Formation energy, volume per atom, band gap on the k-point mesh and maximum atomic spin moment across crystals of space group Fm-3m

Table entries give the formation energy, volume per atom, band gap on the k-point mesh and maximum atomic spin moment for 10 crystals of space group Fm-3m. These values come from PBE+U calculations carried out in VASP. A gap below 0.1 eV counts as zero.

```
crystal     formation energy (eV/atom)  volume per atom (Å³)  gap on the k-point mesh (eV)  max. spin moment of an atom (μB)
Eu6Zn15Os8                       0.085                 18.67                          0.00                               6.7
Rb2KCrF6                        -3.121                 18.25                          4.35                               2.9
Ba2VMnO6                        -2.685                 12.95                          0.00                               4.0
Rb3GdF6                         -3.506                 23.52                          5.47                               6.8
CsCr3F10                        -2.607                 11.91                          0.49                               3.0
MnCd6O8                         -1.468                 13.90                          0.15                               3.2
Ba2VWO6                         -2.832                 13.98                          1.20                               2.5
K2LiNiF6                        -2.704                 13.08                          2.34                               2.3
LiTl2FeF6                       -2.542                 14.77                          2.80                               4.4
Eu6Ga16Os7                      -0.201                 18.56                          0.00                               6.7
```

The formation energy hardly separates Ba2VMnO6 (-2.685 eV/atom) from K2LiNiF6 (-2.704 eV/atom). The band gap on the k-point mesh does, with 0.00 eV against 2.34 eV. The table shows a tendency for the band gap on the k-point mesh to decrease as the formation energy increases. The tendency does not hold for MnCd6O8 and Ba2VMnO6. Of the two, MnCd6O8 has the higher formation energy, at -1.468 eV/atom compared with -2.685 eV/atom. Its band gap on the k-point mesh, however, is larger: 0.15 eV compared with 0.00 eV. Among the 5 entries that contain fluorine, the mean band gap on the k-point mesh is 3.09 eV. Among the other entries, it is 0.27 eV.